Calculations with PET-OMat-S in UPET gave the maximum shift of a host atom and outward shift of the neighbours of the 12 point defects in crystals that contain phosphorus in this table.

```
crystal      crystal structure                                                       defect  max. shift of a host atom (Å)  mean outward shift of neighbours (Å)
Al5As4P                    R3m            As-on-Al antisite (site 1 of 5), cell of 40 atoms                          0.120                                 0.119
BaCd2P2                  P-3m1                                 Ba vacancy, cell of 29 atoms                          0.085                                 0.067
B2PN                     P-4m2                                  P vacancy, cell of 31 atoms                          0.450                                -0.270
OsP2                      Pnnm                           P-on-Os antisite, cell of 24 atoms                          0.110                                 0.072
In2AsP                      Pm                   As vacancy (site 1 of 3), cell of 23 atoms                          0.389                                -0.145
In4As3P                    R3m                   As vacancy (site 3 of 3), cell of 31 atoms                          0.388                                -0.144
Al2AsP                   P-4m2                   As vacancy (site 2 of 2), cell of 23 atoms                          0.700                                -0.152
Al3InP4                   Amm2                           P-on-In antisite, cell of 32 atoms                          0.221                                -0.141
Al5In2As6P                  Cm                   As vacancy (site 4 of 6), cell of 27 atoms                          0.864                                -0.151
In6As5P                     Cm             P-on-As antisite (site 1 of 5), cell of 24 atoms                          0.076                                -0.060
Al3In2As3P2                R3m  Al-on-As antisite (next to 3 Al and 1 In), cell of 30 atoms                          0.105                                 0.081
KSnP                    P6_3mc                                  K vacancy, cell of 23 atoms                          0.052                                 0.029
```

The largest maximum shift of a host atom belongs to the As vacancy in Al5In2As6P, at 0.864 Å, and the smallest maximum shift of a host atom to the K vacancy in KSnP, at 0.052 Å. Where the maximum shift of a host atom is larger, the outward shift of the neighbours tends to be smaller. The tendency does not hold for the As-on-Al antisite in Al5As4P against the P-on-As antisite in In6As5P. With a maximum shift of a host atom of 0.120 Å against 0.076 Å, the As-on-Al antisite in Al5As4P still has an outward shift of the neighbours of 0.119 Å, which is larger than the -0.060 Å of the P-on-As antisite in In6As5P.